For this report I calculated the band gaps of 13 crystals that contain sulfur with PBE, using SIESTA 5.4.2, and the results are collected in the table. All structures were taken from an earlier relaxation with PBEsol. I added the mean atomic mass for comparison. It is taken from the formula and is not an output of the calculations. With PBE, calculated band gaps tend to be smaller than measured ones. These results do not show that each crystal can be made. Some of them exist only on paper.

```
crystal    structure  mean atomic mass (u)  band gap (eV)
SnS2           Fd-3m                    61          1.136
Cs4V2S5           Cm                    72          0.000
Cd3PbS4          R3m                    84          1.519
La2SO2         P-3m1                    68          3.023
Hf2SiGeS2      P-4m2                    87          0.000
TiCdCu2S4      I-42m                    52          0.750
InMo4S8        F-43m                    58          0.000
ZrS2        fluorite                    52          0.000
PdSeS         P2_1/c                    72          0.000
LiNbS2      P6_3/mmc                    41          0.698
SnS             Pnma                    75          0.614
Sr2MgB2S6       C2/m                    38          1.532
FeNi2S4       spinel                    43          0.000
```

A similar band gap does not mean a similar mean atomic mass here. Cd3PbS4 and Sr2MgB2S6 have band gaps of 1.519 eV and 1.532 eV, but mean atomic masses of 84 u and 38 u. As far as this table shows, the mean atomic mass does not follow the band gap in any obvious way.